All 9 crystals of space group R-3 in the table were run with PET-OMAD-S in UPET 0.3.1, and the columns give linear thermal expansion coefficient at 300 K and longitudinal speed of sound.

| crystal | linear thermal expansion at 300 K (×10⁻⁶/K) | longitudinal speed of sound (km/s) |
|---|---|---|
| GaInF6 | 25 | 3.667 |
| MgSiSe3 | 13 | 4.875 |
| CaMgSi2O6 | 12 | 8.921 |
| LiNbO3 | 21 | 5.474 |
| PdPt3As8 | 8 | 4.816 |
| TiZnO3 | 10 | 6.987 |
| AlGaF6 | 23 | 5.202 |
| CdPdF6 | 12 | 3.145 |
| Pd3PtAs8 | 9 | 4.892 |

Comparing longitudinal speed of sound with linear thermal expansion coefficient at 300 K across the table, I don't see a clear pattern. Mean linear thermal expansion coefficient at 300 K: 20 ×10⁻⁶/K for the 3 crystals that contain fluorine, 12 ×10⁻⁶/K for all the others. Of all entries, GaInF6 shows the largest linear thermal expansion coefficient at 300 K, 25 ×10⁻⁶/K, and PdPt3As8 the smallest, 8 ×10⁻⁶/K.